This table holds calculated density and volume per atom for 12 crystals of three elements. The method was r2SCAN, and the program was VASP. The mean atomic mass was not computed in these runs. It is set by the composition.

| crystal | structure | density (g/cm³) | volume per atom (Å³) | mean atomic mass (u) |
|---|---|---|---|---|
| TaCo6W | Fm-3m | 13.00 | 11.468 | 90 |
| HfMo3N4 | I4/mmm | 10.35 | 10.480 | 65 |
| LuCo6Ge6 | P6/mmm | 9.44 | 13.055 | 74 |
| Al3Co2Ir | P4/mmm | 8.96 | 12.072 | 65 |
| Nb2CN | I4/mmm | 7.98 | 11.020 | 53 |
| CdPb3Te4 | P4/mmm | 7.75 | 33.324 | 156 |
| SnPbTe2 | R3m | 6.83 | 35.321 | 145 |
| In4Bi3Sb | P-43m | 6.65 | 37.721 | 151 |
| In2AsN | Cm | 6.20 | 21.339 | 80 |
| MgSc2Ga2 | P4/mbm | 4.24 | 19.889 | 51 |
| Sc3AlN4 | I4/mmm | 4.20 | 10.772 | 27 |
| Si7GeC8 | Pm | 3.61 | 10.516 | 23 |

A higher mean atomic mass usually goes with a larger volume per atom in this table. Not all pairs follow the trend. TaCo6W has a higher mean atomic mass than MgSc2Ga2 (90 u vs. 51 u). Its volume per atom is smaller, though: 11.468 Å³ vs. 19.889 Å³. The volume per atom is largest for In4Bi3Sb and smallest for HfMo3N4. The two values are 37.721 Å³ and 10.480 Å³.